## Calculated effective hole mass and band gap of crystals that contain sulfur

Calculations with LDA in SIESTA 5.4.2 were performed for 6 crystals that contain sulfur, and the resulting effective hole mass and band gap are collected in the table below. The values of the mean atomic mass follow directly from the chemical formula and are not calculated results.

\begin{tabular}{lrrrr}
\hline
crystal & structure & hole mass (mₑ) & mean atomic mass (u) & band gap (eV) \\
\hline
Mg3BeHg3S7 & R3m & 0.34 & 64.87 & 0.664 \\
Zn4CdSe2S3 & R3m & 0.34 & 62.81 & 1.387 \\
Al4Se3S & P3m1 & 0.40 & 47.11 & 0.998 \\
HfPtS4 & P2/m & 0.49 & 83.64 & 0.481 \\
W2TeS3 & C2/m & 0.75 & 98.58 & 0.452 \\
Zr2Si2SO7 & Cm & 1.48 & 31.89 & 2.695 \\
\hline
\end{tabular}

Crystals with a larger band gap mostly have a lower mean atomic mass. This does not hold for Zn4CdSe2S3 and Al4Se3S. The band gap of Zn4CdSe2S3 is larger (1.387 eV against 0.998 eV), but its mean atomic mass is higher (62.81 u against 47.11 u). The smallest band gap is obtained for W2TeS3, with 0.452 eV, and the largest for Zr2Si2SO7, with 2.695 eV.